# Crystals that contain caesium: Young's modulus and band gap

This covers 7 crystals that contain caesium. The Young's modulus and band gap in the table were all obtained from vdW-DF-C09 calculations in SIESTA 5.4.2.

```json
[
  {"crystal": "CsKMg2F6", "structure": "Fm-3m", "Young's modulus (GPa)": 125.8, "band gap (eV)": 6.7},
  {"crystal": "Cs2ClF", "structure": "P4/mbm", "Young's modulus (GPa)": 31.2, "band gap (eV)": 5.2},
  {"crystal": "Cs2BrF", "structure": "P4/mbm", "Young's modulus (GPa)": 26.4, "band gap (eV)": 4.4},
  {"crystal": "Cs2HgTe", "structure": "Heusler", "Young's modulus (GPa)": 24.7, "band gap (eV)": 2.0},
  {"crystal": "Cs2HgSe", "structure": "Heusler", "Young's modulus (GPa)": 28.2, "band gap (eV)": 1.8},
  {"crystal": "Cs2HgS", "structure": "Heusler", "Young's modulus (GPa)": 26.1, "band gap (eV)": 1.8},
  {"crystal": "CsKCdSe2", "structure": "P-4m2", "Young's modulus (GPa)": 19.3, "band gap (eV)": 0.8}
]
```

Crystals with a higher Young's modulus mostly have a larger band gap as well, though not in every case. A case that breaks the pattern is Cs2HgSe. Its Young's modulus is higher than that of Cs2HgTe (28.2 GPa vs. 24.7 GPa), and still its band gap is smaller, 1.8 eV against 2.0 eV for Cs2HgTe.